Calculated volume per atom and density of crystals that contain indium

The volume per atom and density of 18 crystals that contain indium were computed with the unnamed code, using PBEsol, and are shown in the following table. One column, the mean atomic mass, comes from the formula rather than from the calculations.

```
crystal      structure  mean atomic mass (u)  volume per atom (Å³)  density (g/cm³)
In2HgTe4           I-4                 134.4                  34.4                6
AgInTe2   chalcopyrite                 119.5                  33.0                6
InSb            P3_121                 118.3                  30.4                6
In8SbAs7         F-43m                  97.8                  29.0                6
InSe          P6_3/mmc                  96.9                  27.6                6
InSb3              R3m                 120.0                  26.4                8
In2Se3           P-3m1                  93.3                  25.8                6
InSe              P2/m                  96.9                  25.8                6
Al7InAs8         F-43m                  56.4                  23.4                4
InS               Pnnm                  73.4                  23.1                5
InSe2           P4/nmm                  90.9                  22.9                7
InPd2             Pnma                 109.2                  16.2               11
In2CdO4         spinel                  58.0                  13.9                7
InMoSbO6      P2_12_12                  47.6                  13.7                6
In2Ge2O7          C2/m                  44.3                  13.0                6
Ga3InN4             Cm                  47.5                  12.3                6
Ga3InN4             Pm                  47.5                  12.3                6
Ga7InN8           P3m1                  44.7                  11.8                6
```

There is a tendency for the mean atomic mass to be higher when the volume per atom is larger. One exception is In2Se3. Its volume per atom is larger than that of InPd2 (25.8 Å³ against 16.2 Å³), and still its mean atomic mass, at 93.3 u, is lower than that of InPd2, at 109.2 u. Of the crystals in the table, In2HgTe4 has the largest volume per atom (34.4 Å³) and Ga7InN8 the smallest (11.8 Å³). The mean volume per atom is 12.1 Å³ for the 3 crystals that contain gallium and 23.9 Å³ for all others.